**Crystals that contain chlorine and their effective electron mass, elastic constant C13 and band gap**

The table lists 12 crystals that contain chlorine. For each crystal it gives the effective electron mass, elastic constant C13 and band gap. All values were calculated with PBE+D3(BJ) in VASP 6.6.1.

| crystal | electron mass (mₑ) | C13 (GPa) | band gap (eV) |
|---|---|---|---|
| BiSbI3Cl3 (P3) | 0.46 | 3.15 | 2.18 |
| Sb2I3Cl3 (P31m) | 0.47 | 3.20 | 2.19 |
| Mg2BrCl3 (P3m1) | 0.36 | 7.09 | 4.61 |
| Cd2I3Cl (R-3m) | 0.45 | 7.80 | 1.90 |
| Ca2BrCl3 (P3m1) | 1.01 | 8.67 | 4.94 |
| Cd2BrCl3 (P3m1) | 0.34 | 10.76 | 2.86 |
| Ag4I3Cl (P3m1) | 0.24 | 12.14 | 1.10 |
| Sb2Te2ICl (P3m1) | 0.19 | 13.78 | 0.60 |
| Bi2Te2ICl (P3m1) | 0.22 | 13.79 | 1.01 |
| As2Te2ICl (P3m1) | 0.23 | 14.29 | 0.68 |
| HgICl (P-4m2) | 0.19 | 14.35 | 0.74 |
| YTeCl (P6_3mc) | 0.57 | 22.41 | 1.40 |

Crystals with a larger band gap mostly have a lower elastic constant C13. This is a tendency, not a strict rule. Ca2BrCl3 and BiSbI3Cl3 go against this tendency. Ca2BrCl3 has the larger band gap, 4.94 eV against 2.18 eV. Yet its elastic constant C13 is higher, 8.67 GPa against 3.15 GPa.

YTeCl has the highest elastic constant C13 in the table, at 22.41 GPa. BiSbI3Cl3 has the lowest, at 3.15 GPa. The mean elastic constant C13 is 16.07 GPa for the 4 crystals that contain tellurium. It is 8.39 GPa for the others. The series As2Te2ICl 14.29 GPa, Sb2Te2ICl 13.78 GPa, Bi2Te2ICl 13.79 GPa replaces one element by the next in its group. The elastic constant C13 shows no steady direction.